This table lists the maximum atomic spin moment and gap between filled and empty levels of 8 point defects in crystals that contain oxygen, as calculated with PBE in GPAW 26.7.0.

| crystal | crystal structure | defect | max. spin moment of an atom (μB) | gap between filled and empty levels (eV) |
|---|---|---|---|---|
| AlInCu2O4 | Pnnm | In vacancy, cell of 31 atoms | 0.20 | 0.00 |
| BPO4 | I-4 | Sn-doped, cell of 30 atoms | 0.10 | 0.02 |
| NaTiSi2O6 | C2/c | O vacancy (site 2 of 3), cell of 39 atoms | 0.81 | 0.26 |
| AlInCdO4 | Imma | Cd-on-In antisite, cell of 28 atoms | 0.10 | 0.00 |
| SiGeO4 | I-4 | Sb-doped, cell of 30 atoms | 0.17 | 0.23 |
| ZrCdB2O6 | R-3 | Si-doped, cell of 40 atoms | 0.24 | 0.55 |
| CaSiSnO5 | C2/c | Al-doped, cell of 32 atoms | 0.16 | 0.00 |
| Mg2NbAlO6 | R3 | Na-doped, cell of 40 atoms | 0.08 | 0.00 |

Of the crystals in the table, 3 contain aluminium. Their mean gap between filled and empty levels is 0.00 eV, while the remaining ones average 0.21 eV. Where the gap between filled and empty levels is larger, the maximum atomic spin moment tends to be larger too. One exception is Sn-doped BPO4: its gap between filled and empty levels is larger than that of the In vacancy in AlInCu2O4 (0.02 eV against 0.00 eV), yet its maximum atomic spin moment is smaller (0.10 μB against 0.20 μB).